For 11 crystals of three elements, we calculated the minimum direct gap and effective electron mass with LDA, using CP2K. The results are collected in the table.

| crystal | minimum direct gap (eV) | electron mass (mₑ) |
|---|---|---|
| Zn3HgTe4 (Amm2) | 0.66 | 0.1 |
| Zn4CdTe5 (I-4m2) | 1.21 | 0.1 |
| Ga2TeSe (P6_3mc) | 0.31 | 0.1 |
| RbPbBr3 (cubic perovskite) | 1.33 | 0.2 |
| Ag4I3Cl (P3m1) | 0.77 | 0.2 |
| Ga4N3F3 (C2) | 1.44 | 0.2 |
| Si4SnC5 (P3m1) | 2.40 | 0.3 |
| HgPb3Se4 (R3m) | 0.68 | 0.4 |
| InB7N8 (Cmm2) | 2.61 | 0.7 |
| LaScO3 (P3m1) | 3.76 | 0.9 |
| ScBO3 (R-3c) | 4.27 | 1.3 |

As a tendency, a crystal with a larger effective electron mass also has a larger minimum direct gap. One exception is HgPb3Se4, whose effective electron mass of 0.4 mₑ is larger than the 0.2 mₑ of RbPbBr3, whilst its minimum direct gap, 0.68 eV, is smaller than 1.33 eV. Averaged over the 3 crystals that contain tellurium, the effective electron mass comes to 0.1 mₑ. The other crystals average 0.5 mₑ.